Calculated band gaps for crystals that contain lithium

Here you will find calculated values of the band gaps for 9 crystals that contain lithium. The calculations were done with PBEsol in FLEUR MaX-R8.1. The calculations use structures that had first been relaxed with LDA. The mean atomic mass in the table is not a result of the calculations. It follows directly from the chemical formula.

```json
[
  {"crystal": "Li2Zn2AsP", "structure": "P-4m2", "mean atomic mass (u)": 42, "band gap (eV)": 0.759},
  {"crystal": "LiIn2AgPt4", "structure": "P4/mmm", "mean atomic mass (u)": 141, "band gap (eV)": 0.000},
  {"crystal": "LiSi2N3", "structure": "Cmc2_1", "mean atomic mass (u)": 18, "band gap (eV)": 5.005},
  {"crystal": "LiZnP", "structure": "half-Heusler", "mean atomic mass (u)": 34, "band gap (eV)": 1.075},
  {"crystal": "Li2O", "structure": "Pn-3m", "mean atomic mass (u)": 10, "band gap (eV)": 2.805},
  {"crystal": "LiAg7", "structure": "Fm-3m", "mean atomic mass (u)": 95, "band gap (eV)": 0.000},
  {"crystal": "Li2Bi2Se3S", "structure": "Imm2", "mean atomic mass (u)": 88, "band gap (eV)": 0.457},
  {"crystal": "LiAgS", "structure": "Cmcm", "mean atomic mass (u)": 49, "band gap (eV)": 1.365},
  {"crystal": "LiZnAs", "structure": "half-Heusler", "mean atomic mass (u)": 49, "band gap (eV)": 0.891}
]
```

Among the crystals, 3 contain silver. Their mean band gap is 0.455 eV, compared with 1.832 eV for the others. Looking at the band gap and the mean atomic mass side by side, one tends to fall as the other rises. Not every pair follows the trend. LiAgS, whose band gap is larger than that of Li2Zn2AsP (1.365 eV versus 0.759 eV), has a mean atomic mass of 49 u, which is higher than the 42 u found for Li2Zn2AsP.